For this part of the work we calculated the elastic constant C11 and Poisson's ratio of 6 crystals that contain palladium, using PET-OMat-S as implemented in UPET, and the results are collected in the table below. The mean atomic mass depends only on the formula, so it is not an outcome of the calculations.

<table>
<tr><th>crystal</th><th>structure</th><th>mean atomic mass (u)</th><th>C11 (GPa)</th><th>Poisson's ratio</th></tr>
<tr><td>MnFeNi3Pd3</td><td>P-4m2</td><td>76</td><td>215.5</td><td>0.3105</td></tr>
<tr><td>MnFe2PdPt2</td><td>P4/mmm</td><td>111</td><td>271.4</td><td>0.3125</td></tr>
<tr><td>NiPd2RuGe2</td><td>P-4m2</td><td>86</td><td>177.9</td><td>0.3898</td></tr>
<tr><td>InPdSn2</td><td>P-3m1</td><td>115</td><td>63.8</td><td>0.3919</td></tr>
<tr><td>AuPd5Sn6</td><td>P-3m1</td><td>120</td><td>104.0</td><td>0.3975</td></tr>
<tr><td>PdSe2</td><td>Pa-3</td><td>88</td><td>87.5</td><td>0.4233</td></tr>
</table>

In most cases, the crystals whose Poisson's ratio is higher are those whose elastic constant C11 is lower. This tendency does not hold everywhere. MnFe2PdPt2 has a higher Poisson's ratio than MnFeNi3Pd3 (0.3125 against 0.3105), yet its elastic constant C11 of 271.4 GPa is higher than the 215.5 GPa of MnFeNi3Pd3. The highest elastic constant C11 in the table belongs to MnFe2PdPt2 (271.4 GPa), and the lowest to InPdSn2 (63.8 GPa). The elastic constant C11 of NiPd2RuGe2 and of InPdSn2 differs clearly (177.9 GPa and 63.8 GPa) even though their Poisson's ratio is nearly identical (0.3898 and 0.3919).